# Calculated volume per atom and density of crystals that contain hafnium

Below are 13 crystals that contain hafnium with their volume per atom and density. The values come from calculations with r2SCAN+D3(BJ)-ATM, run in the unnamed plane-wave code. Note on the mean atomic mass: it is taken from the formula. It was not calculated.

```
crystal     structure  volume per atom (Å³)  mean atomic mass (u)  density (g/cm³)
HfSiO4          F-43m                 22.89                  45.1            3.271
ScHfTaO6       P4_2nm                 12.02                  55.6            7.679
ZrHfO4           Cmmm                 12.66                  55.6            7.297
BaSrZrHfO6   P4_2/mmc                 14.35                  59.1            6.837
Ba2HfTiO6       Fm-3m                 13.52                  59.7            7.331
Hf3Ge3N8         Imm2                 11.90                  61.8            8.624
HfO2         P4_2/nmc                 11.03                  70.2           10.562
HfO2           Pca2_1                 11.07                  70.2           10.522
HfO2           rutile                 12.51                  70.2            9.312
Hf3MoN4          Cmmm                 11.21                  85.9           12.730
HfSeS            P3m1                 23.99                  96.5            6.679
ZrHf2Se6        P-31m                 25.56                 102.4            6.656
HfSe2       CdI2 type                 25.46                 112.1            7.313
```

- Crystals with a higher density mostly have a smaller volume per atom.
- HfSe2 is an exception. Its density is higher than that of HfSiO4 (7.313 g/cm³ against 3.271 g/cm³). But its volume per atom is larger: 25.46 Å³ against 22.89 Å³.
- HfSe2 is denser than HfSiO4 because its atoms are heavier on average. The mean atomic masses are 112.1 u and 45.1 u. This outweighs the larger volume per atom of HfSe2.
- Split the table into the 3 crystals that contain selenium and the rest. The mean volume per atom is 25.00 Å³ for the first group and 13.32 Å³ for the second.